The following values of elastic constant C33 and Poisson's ratio were computed for 12 crystals that contain tantalum. All calculations were performed with PET-OMAD-S in UPET.

| crystal | structure | C33 (GPa) | Poisson's ratio |
|---|---|---|---|
| HfTaNbC3 | I4mm | 599.4 | 0.25 |
| TaMoN | P4/nmm | 548.5 | 0.28 |
| Ti2TaRu3 | P4/mmm | 342.3 | 0.32 |
| TaNb2P3 | P-3m1 | 219.1 | 0.37 |
| TaWMoP3 | P3m1 | 433.5 | 0.27 |
| TaGeSnC | P3m1 | 250.4 | 0.39 |
| HfTa2CN2 | P3m1 | 386.1 | 0.29 |
| TaNb2MoC2 | P3m1 | 378.7 | 0.33 |
| TaAl2 | P6/mmm | 280.0 | 0.32 |
| TaNb3V2N6 | P-62m | 722.5 | 0.23 |
| Ta2Nb3As5 | R-3m | 189.1 | 0.36 |
| Ta2Al5Cu | P4/mmm | 227.6 | 0.24 |

At one end of the range lies TaGeSnC, whose Poisson's ratio of 0.39 is the highest in the table. At the other end lies TaNb3V2N6, with 0.23. Crystals with a higher Poisson's ratio are generally found to have a lower elastic constant C33, although the trend is not followed in every case. The trend does not hold for HfTa2CN2 and Ta2Al5Cu: although HfTa2CN2 has the higher Poisson's ratio of the two (0.29 against 0.24), its elastic constant C33 of 386.1 GPa is higher than the 227.6 GPa of Ta2Al5Cu. For the 3 crystals that contain nitrogen, the Poisson's ratio averages 0.27. The remaining crystals average 0.32.

It should be kept in mind that such calculations cannot establish whether every crystal listed can be made. Some are known only on paper.